# Crystals of three elements: calculated densities of states near the Fermi level

For this exercise we took 17 crystals of three elements and calculated their densities of states near the Fermi level with HISS, using the unnamed code. The results are in the table. All structures had been relaxed with r2SCAN before we ran the calculations described here. Note for beginners: the mean atomic mass was obtained from the chemical formula alone, not from the calculations.

```
crystal,DOS within 0.2 eV of the Fermi level (states/eV per atom),mean atomic mass (u)
Ca3MgO (Pm-3m),0.36,32.11
Sr3MgO (Pm-3m),0.53,60.63
BaNi2As2 (I4/mmm),0.52,80.91
In3Ni2Cu (Cmmm),0.28,87.57
Cu3SbTe4 (I-42m),0.07,102.85
TiTaAl6 (P4/mmm),0.21,48.84
Sr2AlO4 (I4/mmm),0.77,38.03
Cu2GeTe3 (Imm2),0.04,97.09
BaPdAs (P-6m2),0.31,106.22
La3SnO (Pm-3m),0.75,110.29
MgTiPt2 (P4/mmm),0.31,115.58
TaSiGe (F222),0.19,93.89
Al3Ru4Mo (I4/mmm),0.22,72.65
Ba3MgO (Pm-3m),0.76,90.46
Ni3Sn2Sb (P6/mmm),0.43,89.21
ScRhGe (P-62m),0.22,73.50
CaCu2Ge2 (I4/mmm),0.24,62.49
```

We also compared the density of states near the Fermi level with the mean atomic mass, but in this table the two showed no clear relation. With a density of states near the Fermi level of 0.77 states/eV per atom, Sr2AlO4 was almost level with Ba3MgO at 0.76 states/eV per atom. The mean atomic mass, however, was 38.03 u for Sr2AlO4 and 90.46 u for Ba3MgO. Of all the crystals, Sr2AlO4 had the highest density of states near the Fermi level (0.77 states/eV per atom), while Cu2GeTe3 had the lowest (0.04 states/eV per atom).